### Change in volume per atom and maximum gap near the Fermi level of arsenic-doped crystals

The table below collects the change in volume per atom and maximum gap near the Fermi level for 12 arsenic-doped crystals, computed with r2SCAN in VASP 6.6.1.

| crystal | crystal structure | defect | change in volume (%) | max. gap near the Fermi level (eV) |
|---|---|---|---|---|
| Ga2InN3 | R3 | As-doped, cell of 24 atoms | 5.9 | 0.95 |
| Al2O3 | R-3c | As-doped, cell of 40 atoms | 2.8 | 4.14 |
| LaCuSO | P4/nmm | As-doped, cell of 32 atoms | 1.2 | 1.76 |
| Ru4Si3Ge | R3 | As-doped, cell of 32 atoms | 0.4 | 0.25 |
| SiGe2 | Pm | As-doped, cell of 24 atoms | 0.3 | 0.50 |
| Cd3TeSeS | P3m1 | As-doped, cell of 36 atoms | 0.1 | 0.58 |
| Si7Ge | Amm2 | As-doped, cell of 32 atoms | -0.3 | 0.56 |
| Cd3Te2Se | P3m1 | As-doped, cell of 36 atoms | -0.3 | 0.78 |
| Si2GeC | I-42d | As-doped, cell of 32 atoms | -0.4 | 0.49 |
| Cd2TeSe | R3m | As-doped, cell of 28 atoms | -0.4 | 0.76 |
| Pb3Se2S | I4/mmm | As-doped, cell of 30 atoms | -0.9 | 0.51 |
| ZnTe | zinc blende | As-doped, cell of 32 atoms | -1.8 | 1.79 |

There is no obvious connection in this table between the change in volume per atom of a crystal and its maximum gap near the Fermi level. Of all the crystals here, As-doped Ga2InN3 gives the largest change in volume per atom, 5.9 %, and As-doped ZnTe the smallest change in volume per atom, -1.8 %.